For 12 crystals with the zinc-blende structure, the shear modulus, density and band gap were calculated with r2SCAN, using the unnamed plane-wave code, and are listed in the table. Unlike the other columns, the mean atomic mass is taken from the formula, not calculated.

```
crystal  mean atomic mass (u)  shear modulus (GPa)  density (g/cm³)  band gap (eV)
CuS                        48                17.85              4.6            0.0
ZnO                        41                41.06              5.7            1.1
TaC                        96                90.65             11.5            0.0
InBi                      162                16.33              7.0            0.0
ZrC                        52                41.17              5.2            0.7
SnC                        65                92.35              6.7            1.0
SiSn                       73                41.97              4.5            0.8
HgS                       116                14.28              7.4            0.0
GeSn                       96                36.21              5.5            0.0
GaSb                       96                34.75              5.5            0.4
PtSi                      112                 2.93              9.5            0.0
SiC                        20               203.18              3.2            1.7
```

At 203.18 GPa, the shear modulus of SiC is the highest in the set. At the other end is PtSi, with 2.93 GPa. As a rule, the shear modulus is higher where the band gap is larger, though the trend is not strict.

For GaSb and TaC, the relation is reversed. The band gap of GaSb is larger (0.4 eV against 0.0 eV), but its shear modulus is lower (34.75 GPa against 90.65 GPa). The 4 crystals that contain carbon have a mean shear modulus of 106.84 GPa, while the others have a mean of 25.67 GPa.